For 6 crystals of four elements, we calculated the formation energy, effective hole mass and effective electron mass with BLYP+D3(BJ) in SIESTA, and the results are collected below.

<table>
<tr><th>crystal</th><th>structure</th><th>formation energy (eV/atom)</th><th>hole mass (mₑ)</th><th>electron mass (mₑ)</th></tr>
<tr><td>Cd3TeSeS</td><td>Imm2</td><td>-0.532</td><td>0.2</td><td>0.068</td></tr>
<tr><td>Zn3TeSeS</td><td>Imm2</td><td>-0.606</td><td>0.2</td><td>0.107</td></tr>
<tr><td>Mg2ZnCdTe4</td><td>P3m1</td><td>-0.591</td><td>0.3</td><td>0.128</td></tr>
<tr><td>Mg2ZnCdSe4</td><td>P3m1</td><td>-0.998</td><td>0.4</td><td>0.141</td></tr>
<tr><td>Sr6GeCO2</td><td>Imm2</td><td>-1.509</td><td>0.5</td><td>0.256</td></tr>
<tr><td>Mg2SiGeO6</td><td>R3</td><td>-2.631</td><td>2.2</td><td>0.421</td></tr>
</table>

On the whole, crystals with a larger effective electron mass have a lower formation energy, though the trend is not strict. Comparing Mg2ZnCdTe4 and Zn3TeSeS shows an exception. The effective electron mass is larger for Mg2ZnCdTe4 (0.128 mₑ) than for Zn3TeSeS (0.107 mₑ). The formation energy, however, is higher for Mg2ZnCdTe4 (-0.591 eV/atom) than for Zn3TeSeS (-0.606 eV/atom).